The volume per atom, formation energy and density shown here were obtained from PBE calculations in the unnamed plane-wave code for 12 crystals that contain ruthenium. The column with the mean atomic mass was added from the formulas and was not an output of the calculations.

```
crystal            structure  mean atomic mass (u)  volume per atom (Å³)  formation energy (eV/atom)  density (g/cm³)
RuO2                  rutile                  44.4                  10.6                     -1.0239             6.93
NiRu3Si8               Pm-3m                  48.9                  14.7                     -0.3032             5.51
La2AlRuO6               I4/m                  50.2                  11.9                     -2.6479             7.02
Fe2RuBiO6                 R3                  51.8                  11.8                     -1.0259             7.26
NiRuSi2                 P2_1                  54.0                  12.3                     -0.5932             7.28
CoPtRuSi6               P3m1                  58.2                  14.7                     -0.3955             6.56
NiPdRu2Si4                Pm                  59.9                  13.7                     -0.5631             7.29
RuPbO3      cubic perovskite                  71.3                  12.7                     -0.8969             9.32
Co3Ni2Ru5               Cmmm                  80.0                  12.3                      0.1627            10.78
GdPdRuSi2              I-4m2                  84.2                  17.0                     -0.8988             8.24
Zr3RuW2Si3              Amm2                  91.9                  16.6                     -0.6960             9.21
TiNb5Ru7W               Amm2                 100.3                  15.7                     -0.2110            10.57
```

GdPdRuSi2 had the largest volume per atom of all the crystals, 17.0 Å³, whereas the volume per atom of RuO2 was the smallest, 10.6 Å³. Crystals with a higher mean atomic mass tended to have a larger volume per atom as well. This did not hold for Co3Ni2Ru5 and NiRu3Si8. The mean atomic mass of Co3Ni2Ru5 was higher, 80.0 u against 48.9 u, yet its volume per atom was smaller, 12.3 Å³ against 14.7 Å³. RuPbO3 and CoPtRuSi6 likewise went against the tendency. In our results RuPbO3 showed the higher mean atomic mass (71.3 u versus 58.2 u) together with a smaller volume per atom (12.7 Å³ versus 14.7 Å³).